We look at 10 films with (100) faces. Their density of states near the Fermi level and work function were calculated with PBEsol. The code was GPAW.

| crystal | crystal structure | film | DOS within 0.2 eV of the Fermi level (states/eV per atom) | work function (eV) |
|---|---|---|---|---|
| Cu2Sb(100) | P4/nmm | 4.0 Å | 0.8 | 4.9 |
| CoNiB2(100) | C2/m | 7.2 Å | 0.6 | 5.2 |
| Re2SiGe(100) | P2_1 | 4.8 Å | 0.7 | 4.8 |
| NiAs2(100) | Pnnm | 7.0 Å | 0.5 | 4.9 |
| Sn(100) | – | 9 Å, Sn at the surface | 0.5 | 4.2 |
| AlNi3Si2(100) | – | 8 Å, Al at the surface | 0.5 | 4.2 |
| V2Al5(100) | P4/mbm | 9.0 Å | 0.9 | 4.2 |
| Co4Ni(100) | C2/m | 7.1 Å | 1.1 | 4.6 |
| CoAg2Sn(100) | P4/nmm | 8.2 Å | 0.9 | 4.5 |
| TiTaSi2(100) | Immm | 3.5 Å | 0.9 | 3.7 |

Sorting by density of states near the Fermi level gives no clear order in work function. The two look unrelated in this set. Group the crystals. 3 of them contain silicon, with a mean work function of 4.2 eV. The others give a mean of 4.6 eV. The largest work function in the table belongs to CoNiB2(100). The smallest belongs to TiTaSi2(100).